**Results for crystals that contain oxygen: volume per atom, density and band gap**

The volume per atom, density and band gap in the following table are calculated values. They were obtained with r2SCAN in VASP 6.6.1 for 12 crystals that contain oxygen. Keep in mind that the mean atomic mass is given by the formula. It is not an output of the calculations.

\begin{tabular}{lrrrrr}
\hline
crystal & structure & volume per atom (Å³) & density (g/cm³) & mean atomic mass (u) & band gap (eV) \\
\hline
Al2O3 & R-3 & 8.90 & 3.806 & 20.4 & 7.0 \\
SiO2 & Fd-3m & 16.91 & 1.967 & 20.0 & 6.0 \\
H5ClO2 & P2\_1/c & 9.69 & 1.553 & 9.1 & 5.9 \\
ZnH4C4O4 & C2 & 10.79 & 2.148 & 14.0 & 5.5 \\
CaO & CsCl type & 12.33 & 3.776 & 28.0 & 3.3 \\
SrO & zinc blende & 21.93 & 3.923 & 51.8 & 2.9 \\
BaO & rock salt & 21.74 & 5.856 & 76.7 & 2.4 \\
SnO & rock salt & 16.37 & 6.832 & 67.4 & 1.0 \\
Cu2O & Pn-3m & 12.88 & 6.147 & 47.7 & 0.8 \\
Zr3O & P6\_3/mmc & 17.88 & 6.727 & 72.4 & 0.0 \\
Ag2O3 & Pn-3m & 12.67 & 6.912 & 52.7 & 0.0 \\
LaRuAsO & P4/nmm & 18.22 & 7.538 & 82.7 & 0.0 \\
\hline
\end{tabular}

In most cases, the crystals whose band gap is larger are those whose density is lower. Al2O3 and H5ClO2 go against this tendency. The band gap is 7.0 eV for Al2O3 and 5.9 eV for H5ClO2, so it is larger for Al2O3, but the density of Al2O3 is higher: 3.806 g/cm³ compared with 1.553 g/cm³.